Entries: 12 crystals of three elements. Columns: formation energy and mean nearest-neighbour distance, as calculated with rev-vdW-DF2 in CP2K. Mean atomic mass comes from the formula alone, not from the calculations.

```
crystal    structure  mean atomic mass (u)  formation energy (eV/atom)  mean nearest-neighbour distance (Å)
Al5InN6         P3m1                  27.8                     -1.2975                               1.9160
Ta2NbC3        P-3m1                  81.8                     -0.7362                               2.2245
Si8GeSn          R3m                  41.6                      0.0926                               2.3908
ReMoS4          Pmmn                  68.4                     -0.8003                               2.3927
ZnAl2Se4         I-4                  62.2                     -0.8491                               2.4334
Mo2Se3S         P3m1                  76.8                     -0.7500                               2.5064
Cu2AgSn        P-6m2                  88.4                      0.2126                               2.5637
Al2CuRu       P4/mmm                  54.6                     -0.4842                               2.5834
Ge2Sb2Se5         Cm                  87.1                     -0.2204                               2.6841
AlAuTe2        I-42d                 119.8                     -0.3024                               2.6893
HfPdTe4         P2/m                 132.6                     -0.5679                               2.8047
GeSb4Te7       P-3m1                 121.1                     -0.1321                               3.0671
```

The mean atomic mass and the mean nearest-neighbour distance tend to rise together, with some exceptions. Ta2NbC3 and Al2CuRu run against this: Ta2NbC3 has the higher mean atomic mass (81.8 u against 54.6 u), yet its mean nearest-neighbour distance is smaller, 2.2245 Å against 2.5834 Å. The mean nearest-neighbour distance spans 1.9160 Å (Al5InN6) to 3.0671 Å (GeSb4Te7).